Band gaps for a set of crystals that contain gallium

For 18 crystals that contain gallium, the band gaps were calculated with HISS+SOC, using the unnamed plane-wave code, and are given below. The crystal structures had been relaxed with r2SCAN before these calculations. No calculation was needed for the mean atomic mass, which followed from the formula.

```
crystal           band gap (eV)  mean atomic mass (u)
La2GaIn (P4/mmm)            0.0                 115.6
GaIn3Sb4 (Pmm2)             0.3                 112.7
AlGa3InSb5 (R3m)            0.5                  96.0
GaIn3As4 (Pmm2)             0.7                  89.2
Ga7Sb3As4 (R3m)             0.1                  82.4
BaZn3Ga (I4mm)              0.0                  80.6
ZnGaAgSe3 (Cm)              1.5                  80.0
Ga5SbAs3P (R3m)             0.6                  72.6
ZnGaCuSe3 (Cm)              1.6                  72.6
AlGa3InAs5 (R3m)            1.1                  72.6
GaIn3P4 (Pmm2)              1.9                  67.3
Ga3SbP2 (P3m1)              0.6                  65.5
Ga3B2As5 (R3m)              0.9                  60.5
AlGa3InP5 (R3m)             2.1                  50.6
AlGa4P4N (R3m)              1.4                  44.4
AlGa3InN5 (R3m)             2.7                  42.1
GaCuO2 (R-3m)               3.4                  41.3
Ga3B2P5 (R3m)               1.6                  38.6
```

In most cases, a larger band gap went with a lower mean atomic mass. The tendency did not hold for ZnGaAgSe3 and Ga3SbP2. ZnGaAgSe3 had a band gap of 1.5 eV and a mean atomic mass of 80.0 u, while Ga3SbP2 had 0.6 eV and 65.5 u, so the larger band gap came with the higher mean atomic mass. In the comparison of ZnGaCuSe3 with Ga3B2As5, the tendency was broken as well. The band gap of ZnGaCuSe3 was larger than that of Ga3B2As5 (1.6 eV against 0.9 eV), but its mean atomic mass was higher (72.6 u against 60.5 u). Splitting the table into the 5 crystals that contain antimony and the rest gave mean band gaps of 0.4 eV and 1.5 eV. The series AlGa3InN5 2.7 eV, AlGa3InP5 2.1 eV, AlGa3InAs5 1.1 eV, AlGa3InSb5 0.5 eV differed in one element only, taken from successive rows of one group. Each step down gave a lower band gap.